Crystals of three elements: calculated mean nearest-neighbour distance, formation energy and minimum direct gap

For 9 crystals of three elements, the mean nearest-neighbour distance, formation energy and minimum direct gap given below were obtained from r2SCAN calculations performed with VASP. The mean atomic mass listed in the table follows from the composition and requires no calculation.

\begin{tabular}{lrrrrr}
\hline
crystal & structure & mean nearest-neighbour distance (Å) & mean atomic mass (u) & formation energy (eV/atom) & minimum direct gap (eV) \\
\hline
Cd4PbSe5 & C2/m & 2.8367 & 105.2 & -0.66 & 1.3 \\
Sr2NF & R-3m & 2.6209 & 52.1 & -2.10 & 2.0 \\
TiVO3 & R3c & 1.9521 & 29.4 & -3.00 & 0.8 \\
ZrGeO4 & P-4m2 & 1.9435 & 38.0 & -2.54 & 1.7 \\
Mg2ZnO3 & P6\_3mc & 1.9705 & 27.0 & -2.51 & 2.6 \\
MgCd2S3 & Pmn2\_1 & 2.4934 & 57.6 & -1.08 & 2.0 \\
ScTaO4 & I4\_1/a & 1.9418 & 48.3 & -3.45 & 4.6 \\
TlPbBr3 & cubic perovskite & 3.1797 & 130.3 & -1.04 & 2.0 \\
YSc2N3 & P4/mmm & 2.2674 & 36.8 & -2.08 & 0.4 \\
\hline
\end{tabular}

The mean nearest-neighbour distance ranges from 1.9418 Å for ScTaO4 to 3.1797 Å for TlPbBr3. There is a tendency for the formation energy to increase along with the mean nearest-neighbour distance: crystals with a larger mean nearest-neighbour distance mostly have a higher formation energy. One departure from the trend involves Sr2NF and MgCd2S3: Sr2NF has the larger mean nearest-neighbour distance of the two (2.6209 Å versus 2.4934 Å) but the lower formation energy (-2.10 eV/atom versus -1.08 eV/atom).